# Crystals that contain zinc with their calculated minimum direct gap, effective electron mass and density

Listed are 14 crystals that contain zinc and their minimum direct gap, effective electron mass and density. The calculations used LDA and were carried out in SIESTA. Calculated volumes from LDA are usually somewhat smaller than measured, so the densities are somewhat too high.

| crystal | minimum direct gap (eV) | electron mass (mₑ) | density (g/cm³) |
|---|---|---|---|
| Na3LiZn2S4 (Imm2) | 1.62 | 0.220 | 3.00 |
| MgZnS2 (P3m1) | 2.57 | 0.195 | 3.09 |
| Na2MgZnAs2 (P-4m2) | 0.62 | 0.070 | 3.91 |
| Mg3Zn3Se5S (Cm) | 1.75 | 0.137 | 4.12 |
| MgZnSe2 (Pmc2_1) | 1.95 | 0.142 | 4.28 |
| ZnInPS (R3m) | 0.82 | 0.113 | 4.53 |
| Zn2CdS3 (P3m1) | 1.61 | 0.154 | 4.66 |
| Mg2Zn3O5 (Imm2) | 1.78 | 0.250 | 4.68 |
| MgZnHgS3 (P3m1) | 1.00 | 0.135 | 4.87 |
| Sc3Zn2InO8 (R-3m) | 3.09 | 0.354 | 5.17 |
| ZnCd2HgS4 (Pm) | 0.86 | 0.091 | 5.62 |
| Zn3Cd3Te5Se (P3m1) | 0.31 | 0.067 | 5.82 |
| Zn5Hg3SeS7 (P3m1) | 0.35 | 0.079 | 5.96 |
| ZnSn3O4 (R3m) | 1.43 | 0.683 | 6.22 |

Where the minimum direct gap is larger, the effective electron mass is mostly larger too. Not every crystal fits. MgZnSe2 has the larger minimum direct gap (1.95 eV, against 1.43 eV for ZnSn3O4) but the smaller effective electron mass (0.142 mₑ, against 0.683 mₑ). Sc3Zn2InO8 has the largest minimum direct gap in the table, 3.09 eV. The smallest minimum direct gap belongs to Zn3Cd3Te5Se, at 0.31 eV.